These are calculated values, not measured ones: distance to the site's neighbours, change in volume per atom and density of states near the Fermi level for 6 vanadium-doped crystals that contain sulfur, computed with rVV10 using the unnamed code.

```
crystal    crystal structure                     defect  mean distance to neighbours (Å)  change in volume (%)  DOS within 0.4 eV of the Fermi level (states/eV per atom)
Pt5Se8S2                  Cm  V-doped, cell of 30 atoms                           2.5446                 0.244                                                       0.30
TiS2               CdI2 type  V-doped, cell of 27 atoms                           2.4059                −0.779                                                       0.33
NbWSe3S                 Pmm2  V-doped, cell of 24 atoms                           2.4697                −1.206                                                       0.45
TaS2                     R3m  V-doped, cell of 24 atoms                           2.4529                −0.830                                                       0.47
Ta2W2TeS7               P3m1  V-doped, cell of 48 atoms                           2.5492                −0.046                                                       0.48
NbS2                P6_3/mmc  V-doped, cell of 24 atoms                           2.4415                −0.747                                                       0.63
```

I could not find a consistent link between the change in volume per atom and the density of states near the Fermi level in these data. V-doped NbS2 has the highest density of states near the Fermi level in the table at 0.63 states/eV per atom, and V-doped Pt5Se8S2 the lowest density of states near the Fermi level at 0.30 states/eV per atom.